### Calculated formation energy and volume per atom of crystals that contain gallium

What follows is a table of 11 crystals that contain gallium together with their formation energy and volume per atom, each value calculated with HSE06 in VASP 6.6.1.

| crystal | formation energy (eV/atom) | volume per atom (Å³) |
|---|---|---|
| GaAsO3 (R3m) | -1.527 | 12.557 |
| Sc3Al4GaN8 (Cm) | -1.458 | 11.881 |
| LiMg2GaS4 (I-42m) | -1.340 | 21.416 |
| Mg4GaInAg2S8 (Amm2) | -1.068 | 22.896 |
| AlGaTeS2 (P4_3) | -0.838 | 25.960 |
| Ga2S3 (Cc) | -0.772 | 22.098 |
| Al5Ga3P4N4 (P1) | -0.660 | 15.003 |
| Ga2TeSe2 (I4_1md) | -0.631 | 29.407 |
| Al4GaSb2As3 (I-4m2) | -0.459 | 25.240 |
| GaAgHg2SeS3 (Cm) | -0.422 | 24.665 |
| Ga4CdSb4Se (R3m) | -0.343 | 28.913 |

In general, a larger volume per atom goes along with a higher formation energy in these crystals, with some exceptions. One exception is Mg4GaInAg2S8 compared with Al5Ga3P4N4. Although the volume per atom of Mg4GaInAg2S8 is larger, at 22.896 Å³ against 15.003 Å³, its formation energy of -1.068 eV/atom is lower than the -0.660 eV/atom of Al5Ga3P4N4. A mean volume per atom of 27.662 Å³ is found for the 3 crystals that contain selenium, and one of 19.631 Å³ for the remaining crystals. Among all entries, Ga2TeSe2 shows the largest volume per atom and Sc3Al4GaN8 the smallest volume per atom, with values of 29.407 Å³ and 11.881 Å³ respectively.